For 9 crystals that contain antimony, the table gives the volume per atom and density of states near the Fermi level as calculated in VASP at the rev-vdW-DF2 level. Unlike the other columns, the mean atomic mass is fixed by the formula alone.

```
crystal           volume per atom (Å³)  DOS within 0.2 eV of the Fermi level (states/eV per atom)  mean atomic mass (u)
NbSbI (P-6m2)                   25.469                                                        0.6                 113.9
AlGa2SbN2 (P3m1)                16.254                                                        0.2                  52.7
PtSbS3 (C2/m)                   21.009                                                        0.3                  82.6
GaBSbN (P3m1)                   15.568                                                        0.3                  54.1
Ga3InSbN3 (P3m1)                15.976                                                        0.1                  61.0
MoSbS3 (P3m1)                   21.023                                                        0.5                  62.8
MoSbI (P-6m2)                   24.189                                                        1.1                 114.9
WSbS3 (P3m1)                    22.305                                                        0.6                  80.4
MoSbBr (P-6m2)                  22.452                                                        1.1                  99.2
```

There is a tendency for the density of states near the Fermi level to be higher when the volume per atom is larger. NbSbI and MoSbBr run counter to this tendency. The volume per atom of NbSbI (25.469 Å³) exceeds that of MoSbBr (22.452 Å³), whereas the density of states near the Fermi level of NbSbI (0.6 states/eV per atom) is lower than that of MoSbBr (1.1 states/eV per atom). The mean density of states near the Fermi level is 0.9 states/eV per atom among the 3 crystals that contain molybdenum and 0.3 states/eV per atom among the rest.